### Overview of minimum optical phonon frequency, maximum zone-centre phonon frequency without LO shift and formation energy in crystals of space group Pmmm

This page collects the minimum optical phonon frequency, maximum zone-centre phonon frequency without LO shift and formation energy of 11 crystals of space group Pmmm, as calculated with MACE-MPA-0 in MACE.

| crystal | min. optical phonon at Γ (cm⁻¹) | max. phonon at Γ, no LO shift (cm⁻¹) | formation energy (eV/atom) |
|---|---|---|---|
| AlCoCu | -107 | 351 | 0.237 |
| HfTi2TaSi4 | -82 | 371 | -0.427 |
| Al7Cu4Ru | -80 | 434 | -0.149 |
| ZrHfNb2N4 | -61 | 514 | -1.372 |
| NbCoCuAg | -57 | 229 | 0.246 |
| Al7Ag | 63 | 257 | 0.003 |
| TiAl2W | 72 | 360 | -0.254 |
| Al7Rh | 78 | 356 | -0.249 |
| Fe2Co3Ag3 | 91 | 224 | 0.377 |
| Fe2CoNi3Pt2 | 97 | 237 | -0.155 |
| Hf3Al5 | 98 | 323 | -0.390 |

The maximum zone-centre phonon frequency without LO shift and the formation energy run roughly against each other in this table, in that a higher maximum zone-centre phonon frequency without LO shift usually comes with a lower formation energy. One exception is Al7Cu4Ru against Hf3Al5: Al7Cu4Ru has the higher maximum zone-centre phonon frequency without LO shift (434 cm⁻¹ against 323 cm⁻¹), yet its formation energy is higher, at -0.149 eV/atom compared with -0.390 eV/atom. Taking only the 3 crystals that contain silver, the mean maximum zone-centre phonon frequency without LO shift is 237 cm⁻¹. For the others it is 368 cm⁻¹.

As is usual, the table gives imaginary phonon frequencies as negative values. Any structure with such a value is not stable in this form.